### Computed electronic permittivity and volume per atom for a set of crystals that contain indium

For 16 crystals that contain indium, the electronic permittivity and volume per atom were calculated with PBE using the unnamed plane-wave code, and the results are given below.

| crystal | structure | electronic relative permittivity | volume per atom (Å³) |
|---|---|---|---|
| AlInP2 | R3m | 9.4 | 23.514 |
| AlInP2 | P3m1 | 9.2 | 23.512 |
| Al7InAs2P6 | C2 | 8.8 | 22.111 |
| Mg2AlIn3S8 | R-3m | 6.1 | 22.073 |
| MgAlInS4 | Imma | 6.0 | 21.089 |
| YAlInN3 | Cm | 6.2 | 14.646 |
| Y2Al3In3N8 | Cmm2 | 6.7 | 14.292 |
| ScAlIn2N4 | P-42m | 6.7 | 14.162 |
| Y2AlGa2InN6 | P1 | 6.3 | 14.072 |
| ScGa2InN4 | Pm | 6.7 | 13.432 |
| ScAl2InN4 | P3m1 | 5.9 | 12.922 |
| ScAl2InN4 | Pm | 5.9 | 12.729 |
| ScInN2 | C2 | 9.6 | 12.281 |
| Sc2InN3 | C2/m | 9.4 | 12.003 |
| Al3InN4 | Pm | 5.3 | 11.872 |
| Sc4AlInN6 | C2 | 9.0 | 11.277 |

No clear relation between the electronic permittivity and the volume per atom is seen in this table. A similar electronic permittivity does not imply a similar volume per atom, as seen for MgAlInS4 (6.0, 21.089 Å³) and ScAl2InN4 (Pm) (5.9, 12.729 Å³).

PBE usually gives volumes slightly larger than measured, and so densities slightly too low.